Calculations with PBE+D3 in VASP 6.6.1 give the minimum direct gaps shown here. The set holds 6 crystals with the wurtzite structure. Before these calculations, the crystal structures had been relaxed with another method, PBEsol. The formula fixes the mean atomic mass. It is not an output of the calculations.

```
crystal,mean atomic mass (u),minimum direct gap (eV)
ZnS,49,2.313
LiI,67,4.491
AlN,20,4.126
SnC,65,1.021
CuH,32,1.492
SiC,20,3.971
```

LiI has the largest minimum direct gap in the table, at 4.491 eV. SnC has the smallest minimum direct gap, at 1.021 eV. Compare mean atomic mass with minimum direct gap. No clear pattern emerges in this table.